The band gap and lattice parameter a of 8 crystals with the cubic perovskite structure fill the table below. None of these numbers is measured. VASP 6.6.1 computes them all with PBE+rVV10L.

\begin{tabular}{lrr}
\hline
crystal & band gap (eV) & a (Å) \\
\hline
RbVF3 & 1.701 & 4.20 \\
PbZrO3 & 2.311 & 4.17 \\
BaSnO3 & 0.458 & 4.17 \\
HfPbO3 & 2.398 & 4.14 \\
SnPbO3 & 1.149 & 4.11 \\
InWO3 & 0.000 & 4.00 \\
PbTiO3 & 1.597 & 3.95 \\
SrTiO3 & 1.784 & 3.93 \\
\hline
\end{tabular}

Between SrTiO3, at 3.93 Å, and RbVF3, at 4.20 Å, lie the lattice parameters a of all the other crystals. Knowing the band gap of a crystal here tells us little about its lattice parameter a.